Calculated density, minimum direct gap and mean nearest-neighbour distance of crystals that contain hafnium

Calculated values of the density, minimum direct gap and mean nearest-neighbour distance follow for 8 crystals that contain hafnium. The method is PBEsol+U, and the program is the unnamed code.

| crystal | structure | density (g/cm³) | minimum direct gap (eV) | mean nearest-neighbour distance (Å) |
|---|---|---|---|---|
| HfTiO4 | P4/mmm | 8.05 | 1.919 | 2.119 |
| HfTiO4 | I4_1/a | 7.62 | 3.611 | 1.899 |
| Sr2HfGeO6 | Fm-3m | 7.08 | 4.566 | 2.089 |
| HfTiO4 | P2_1/c | 7.03 | 2.472 | 1.976 |
| HfTiO4 | Cmmm | 7.02 | 2.615 | 1.987 |
| Zr2HfTiO8 | P-4m2 | 6.93 | 2.818 | 2.032 |
| Zr2HfTiSe8 | P-4m2 | 6.36 | 0.313 | 2.655 |
| HfSiO4 | F-43m | 3.25 | 4.908 | 1.676 |

- The minimum direct gap ranges from 0.313 eV for Zr2HfTiSe8 to 4.908 eV for HfSiO4.
- A larger mean nearest-neighbour distance generally goes with a smaller minimum direct gap.
- An exception: Sr2HfGeO6, with a larger mean nearest-neighbour distance than HfTiO4 (P2_1/c) (2.089 Å against 1.976 Å), has a minimum direct gap of 4.566 eV, which is larger than the 2.472 eV of HfTiO4 (P2_1/c).
- Compare HfTiO4 (P4/mmm) and Sr2HfGeO6: mean nearest-neighbour distance 2.119 Å and 2.089 Å, minimum direct gap 1.919 eV and 4.566 eV. The first pair is close, the second is not.